Calculations with PET-OMAD-S in UPET gave the mean nearest-neighbour distance and density of 9 crystals of space group I4/mmm that contain boron shown in the table. Mean atomic masses are obtained from the formulas and are independent of the calculations.

| crystal | mean atomic mass (u) | mean nearest-neighbour distance (Å) | density (g/cm³) |
|---|---|---|---|
| Hf3BC2 | 95.05 | 2.2919 | 12.4 |
| Pd5B | 90.48 | 2.2396 | 11.0 |
| YCo2B2 | 45.68 | 2.1551 | 6.6 |
| KNa2BN2 | 20.65 | 1.9807 | 2.3 |
| KAu2BN2 | 78.64 | 1.9630 | 8.8 |
| KAg2BN2 | 48.94 | 1.9555 | 5.6 |
| YIn2BN4 | 48.17 | 1.8719 | 6.6 |
| Zr2BC2 | 43.46 | 1.8078 | 6.2 |
| Li2BC2 | 9.74 | 1.7263 | 1.7 |

A higher density mostly goes with a larger mean nearest-neighbour distance. The tendency does not hold for YIn2BN4 compared with KNa2BN2. Although YIn2BN4 has the higher density (6.6 g/cm³, against 2.3 g/cm³ for KNa2BN2), its mean nearest-neighbour distance of 1.8719 Å is smaller than the 1.9807 Å of KNa2BN2. The largest mean nearest-neighbour distance in the table is that of Hf3BC2 (2.2919 Å), the smallest that of Li2BC2 (1.7263 Å).